# Results for zirconium-doped crystals: change in volume per atom, substitution energy, density of states near the Fermi level and distance to the site's neighbours

The table that follows gives calculated values of change in volume per atom, substitution energy, density of states near the Fermi level and distance to the site's neighbours for 14 zirconium-doped crystals. All calculations were run in VASP 6.6.1 with r2SCAN.

| crystal | crystal structure | defect | change in volume (%) | substitution energy (eV) | DOS within 0.4 eV of the Fermi level (states/eV per atom) | mean distance to neighbours (Å) |
|---|---|---|---|---|---|---|
| NbSiC2 | P3m1 | Zr-doped, cell of 32 atoms | 1.04 | -0.357 | 0.30 | 2.163 |
| Ti5NbN6 | P-3m1 | Zr-doped, cell of 48 atoms | 0.58 | -1.323 | 0.41 | 2.230 |
| ScCu2N2Cl | P-6m2 | Zr-doped, cell of 24 atoms | 0.93 | -0.703 | 0.74 | 2.241 |
| NbWC | P4/nmm | Zr-doped, cell of 24 atoms | 1.13 | -0.921 | 0.43 | 2.301 |
| HfNbC2 | R-3m | Zr-doped, cell of 28 atoms | 1.10 | -0.650 | 0.27 | 2.303 |
| TaSi2 | P6_422 | Zr-doped, cell of 27 atoms | 1.43 | -0.170 | 0.27 | 2.741 |
| HfRh3 | Cu3Au type | Zr-doped, cell of 32 atoms | 0.19 | 0.213 | 0.80 | 2.779 |
| WMo2 | CdI2 type | Zr-doped, cell of 27 atoms | 1.12 | -0.111 | 0.53 | 2.795 |
| HfIr3 | Cu3Au type | Zr-doped, cell of 32 atoms | 0.17 | 0.265 | 0.71 | 2.798 |
| TiSi | Cmmm | Zr-doped, cell of 32 atoms | 1.75 | 0.154 | 0.55 | 2.837 |
| LaAu | Cmcm | Zr-doped, cell of 24 atoms | -2.40 | 1.225 | 0.76 | 2.999 |
| Y5Ir3 | P4/ncc | Zr-doped, cell of 32 atoms | -0.75 | -0.092 | 0.65 | 3.076 |
| YIr2Si2 | P4/nmm | Zr-doped, cell of 30 atoms | -0.85 | 0.711 | 0.42 | 3.145 |
| YRu2Si2 | I4/mmm | Zr-doped, cell of 25 atoms | -1.43 | 0.754 | 0.45 | 3.191 |

Where the substitution energy is higher, the distance to the site's neighbours is usually larger too. Counter to this trend, the substitution energy of Zr-doped NbSiC2 (-0.357 eV) is higher than that of Zr-doped NbWC (-0.921 eV), and yet the distance to the site's neighbours of Zr-doped NbSiC2 (2.163 Å) is smaller than that of Zr-doped NbWC (2.301 Å). No crystal in the table exceeds Zr-doped YRu2Si2 in distance to the site's neighbours (3.191 Å), and none falls below Zr-doped NbSiC2 (2.163 Å).

All defects considered here are neutral. Their energies are given for atoms exchanged with the pure elements.